# How point defects in crystals that contain lead compare in distance to the site's neighbours and change in volume per atom

The table below lists the distance to the site's neighbours and change in volume per atom of 12 point defects in crystals that contain lead, all calculated with SevenNet-0 in SevenNet.

```
crystal,crystal structure,defect,mean distance to neighbours (Å),change in volume (%)
SnPb4Te2Se3,Cm,"I-doped, cell of 30 atoms",3.407,0.931
SnPb4TeSe4,R3m,8.33% Br,3.296,1.445
Sn4PbTe5,I4/mmm,25% Sb,3.188,-0.178
Pb4SeS3,I4/mmm,"Cl-doped, cell of 32 atoms",3.145,0.727
SnPb4Se5,R-3m,"As-doped, cell of 40 atoms",3.043,-0.265
PbS2,Ibam,"12.5% In, +1% biaxial strain in the (100) plane",3.032,-0.769
CdPbTeS,R3m,25% As,2.952,1.319
PbO2,P4_2/mnm,"Br-doped, cell of 24 atoms",2.716,6.271
Ta2Pb2O7,Fd-3m,"F-doped, cell of 44 atoms",2.437,0.625
TiSnPb2O6,I4mm,16.7% F,2.235,6.616
HfTiPb2O6,Pmm2,"V-doped, cell of 40 atoms",1.969,-0.199
Si2PbC3,Imm2,"P-doped, cell of 30 atoms",1.848,-0.414
```

No crystal here has a change in volume per atom above that of TiSnPb2O6 with 16.7% F, 6.616 %, and none falls below that of PbS2 with 12.5% In, -0.769 %. The distances to the site's neighbours scatter without a clear trend when we order the crystals by change in volume per atom.